### Formation energy, maximum zone-centre phonon frequency without LO shift, minimum optical phonon frequency and bulk modulus of crystals of space group Imm2

This table gives calculated formation energy, maximum zone-centre phonon frequency without LO shift, minimum optical phonon frequency and bulk modulus of 7 crystals of space group Imm2. The calculations were done with SevenNet-l3i5 in SevenNet.

| crystal | formation energy (eV/atom) | max. phonon at Γ, no LO shift (cm⁻¹) | min. optical phonon at Γ (cm⁻¹) | bulk modulus (GPa) |
|---|---|---|---|---|
| Zn5TeSe3S | −0.67 | 270.33 | 41.7 | 57 |
| Al2Ga2InP5 | −0.47 | 397.25 | 74.0 | 71 |
| Mg2Hg3O5 | −1.12 | 485.58 | 19.4 | 91 |
| Ti4Al7Co | −0.45 | 372.42 | 74.7 | 121 |
| TiCoNiSi6 | −0.38 | 448.00 | 114.3 | 136 |
| Ga4InN5 | −0.36 | 639.29 | 95.6 | 162 |
| NiRu5Si3Ge3 | −0.37 | 286.13 | 59.1 | 242 |

No crystal in the table exceeds the minimum optical phonon frequency of TiCoNiSi6, 114.3 cm⁻¹, and none falls below that of Mg2Hg3O5, 19.4 cm⁻¹. A higher minimum optical phonon frequency tends to come with a higher formation energy. The trend does not always hold. Ti4Al7Co has a higher minimum optical phonon frequency than NiRu5Si3Ge3 (74.7 cm⁻¹ against 59.1 cm⁻¹), yet its formation energy is lower: −0.45 eV/atom compared with −0.37 eV/atom.